**Computed densities of states near the Fermi level of selected crystals that contain copper**

Below are the densities of states near the Fermi level of 16 crystals that contain copper. The values are results of LDA calculations carried out with SIESTA 5.4.2. Structural relaxation had been carried out beforehand with r2SCAN. The mean atomic mass depends only on the formula and is therefore not a calculated result.

| crystal | structure | mean atomic mass (u) | DOS within 0.2 eV of the Fermi level (states/eV per atom) |
|---|---|---|---|
| Al2Cu | I4_1/amd | 39.2 | 0.33 |
| NiCu2Sn | Amm2 | 76.1 | 0.45 |
| SrCu2O3 | Cmmm | 43.8 | 0.31 |
| TiCu2 | Cmcm | 58.3 | 1.01 |
| Al3Cu5 | Cmmm | 49.8 | 0.18 |
| Al2Co3Ni2Cu3 | Pm | 53.9 | 1.23 |
| Ga4CuIr | I422 | 89.1 | 0.43 |
| Al2Ni2Cu3Ag3 | Pm | 68.6 | 0.57 |
| Hf2ZnCuO6 | R3 | 58.2 | 0.42 |
| Ba2CuO3 | Immm | 64.4 | 0.12 |
| CuAg2Sn | P2_1/m | 99.5 | 0.25 |
| Al3Cu4 | C2/m | 47.9 | 0.25 |
| ZrNi4Cu | F-43m | 64.9 | 0.64 |
| Al4NiCuRhRu | Pmm2 | 54.3 | 0.46 |
| Cu7Rh | P-6m2 | 68.5 | 0.39 |
| NiCuAgSn | P2_1/m | 87.2 | 0.41 |

No clear relation between the mean atomic mass and the density of states near the Fermi level can be seen in this table. Ba2CuO3 and ZrNi4Cu have nearly the same mean atomic mass (64.4 u and 64.9 u) but clearly different densities of states near the Fermi level (0.12 states/eV per atom and 0.64 states/eV per atom). The mean density of states near the Fermi level is 0.63 states/eV per atom for the 6 crystals that contain nickel and 0.37 states/eV per atom for all other crystals in the table.